We calculated the density of states near the Fermi level, transverse speed of sound and longitudinal speed of sound of 13 crystals of three elements with PBEsol, running VASP, and the values are set out in the table below.

```
crystal   structure  DOS within 0.2 eV of the Fermi level (states/eV per atom)  transverse speed of sound (km/s)  longitudinal speed of sound (km/s)
VMoN2          Imm2                                                      0.467                               5.6                                 9.4
NbAl6W         Cmmm                                                      0.386                               4.0                                 6.8
ZrNbN          P3m1                                                      0.344                               3.6                                 6.8
Hf2TiN3       P-3m1                                                      0.336                               3.9                                 6.7
LiAl2Rh     Heusler                                                      0.369                               3.6                                 6.5
Ti2Al3Co       P4mm                                                      0.810                               3.2                                 6.5
Mg2Sc6O       Fm-3m                                                      1.074                               3.8                                 6.4
Ti2Ni3S2       R-3m                                                      0.923                               3.1                                 6.1
NiPtRu2       P-6m2                                                      1.248                               2.7                                 5.6
SrSnP        P4/nmm                                                      0.266                               2.3                                 4.1
AgPdSn2       P-3m1                                                      0.354                               1.6                                 3.7
SrCd2Sb2      P-3m1                                                      0.024                               1.7                                 3.3
Zn4InAs3     P4/mmm                                                      0.173                               1.5                                 3.1
```

Among the crystals of the table, VMoN2 had the highest transverse speed of sound, at 5.6 km/s, and Zn4InAs3 the lowest, at 1.5 km/s. The longitudinal speed of sound and the transverse speed of sound went largely together: a higher longitudinal speed of sound usually came with a higher transverse speed of sound. One exception was ZrNbN: its longitudinal speed of sound was higher than that of Hf2TiN3 (6.8 km/s against 6.7 km/s), yet its transverse speed of sound, 3.6 km/s, was lower than the 3.9 km/s of Hf2TiN3. The 3 crystals that contain nitrogen had a mean transverse speed of sound of 4.4 km/s, the others one of 2.8 km/s.